## Results for point defects in crystals that contain iodine: defect formation energy and maximum shift of a host atom

We calculated defect formation energy and maximum shift of a host atom for 9 point defects in crystals that contain iodine. All values come from SevenNet-0 calculations carried out in SevenNet.

| crystal | crystal structure | defect | defect formation energy (eV) | max. shift of a host atom (Å) |
|---|---|---|---|---|
| MgCdI4 | – | I vacancy (next to 1 Cd and 2 Mg), sheet, cell of 35 atoms | 1.30 | 0.366 |
| MgHf2IN3 | P4/mmm | N interstitial, cell of 29 atoms | 1.38 | 0.571 |
| TlI | I4/mmm | Tl interstitial, +1% biaxial strain in the (001) plane, cell of 33 atoms | 1.60 | 0.435 |
| K4I3Cl | Pm-3m | Cl vacancy, cell of 31 atoms | 2.07 | 0.450 |
| FePI | Pmn2_1 | Fe-on-P antisite, cell of 24 atoms | 2.54 | 0.139 |
| Hf2Si2PI | P4mm | I vacancy, cell of 23 atoms | 2.57 | 0.031 |
| Cs2SnI6 | Fm-3m | Cs vacancy, cell of 35 atoms | 3.41 | 0.056 |
| SrI2 | Pnma | Sr vacancy, cell of 23 atoms | 4.64 | 0.164 |
| LaBi2IO4 | P4/mmm | Xe interstitial, cell of 33 atoms | 4.67 | 2.347 |

Among these crystals, the Xe interstitial in LaBi2IO4 has the largest maximum shift of a host atom, 2.347 Å, and the I vacancy in Hf2Si2PI has the smallest, 0.031 Å. Within this set, there is no evident tendency linking maximum shift of a host atom with defect formation energy. Only neutral defects are considered, and their energies are defined for exchange of atoms with the pure elements.